# A table of volumes per atom for crystals of 5 elements

We used SevenNet 0.13.0 with SevenNet-0 to calculate the volumes per atom of 9 crystals of 5 elements. The table shows what came out. We did not need any calculation for the mean atomic mass, because it comes straight from the formula.

| crystal | structure | mean atomic mass (u) | volume per atom (Å³) |
|---|---|---|---|
| Zn2Sn2SbAs2P | C2 | 83.8 | 26.73 |
| LaInAg2Se2O2 | P4mm | 82.4 | 19.50 |
| Zn2Sn2SbAsP2 | P1 | 78.4 | 25.90 |
| SrHfTiPbO6 | I-4 | 61.7 | 13.20 |
| BaSrZrHfO6 | P4/nmm | 59.1 | 14.80 |
| BaSrCuWO6 | I-4 | 56.8 | 13.58 |
| CsRbScInF6 | F-43m | 49.2 | 20.65 |
| NaCaHfNbO6 | F-43m | 43.0 | 13.36 |
| Zn4SiGeSn2O12 | R3 | 39.6 | 10.51 |

Crystals with a higher mean atomic mass mostly also have a larger volume per atom. SrHfTiPbO6 and CsRbScInF6 depart from this pattern. The mean atomic mass is higher for SrHfTiPbO6 (61.7 u) than for CsRbScInF6 (49.2 u), yet the volume per atom of SrHfTiPbO6, at 13.20 Å³, is smaller than the 20.65 Å³ found for CsRbScInF6. Zn2Sn2SbAs2P and LaInAg2Se2O2 have nearly the same mean atomic mass (83.8 u and 82.4 u), but their volumes per atom are clearly different (26.73 Å³ and 19.50 Å³). Of all the crystals in the table, Zn2Sn2SbAs2P has the largest volume per atom (26.73 Å³) and Zn4SiGeSn2O12 the smallest (10.51 Å³). It is worth remembering that some of these crystals exist only on paper, and calculations of this kind do not show which ones can be made.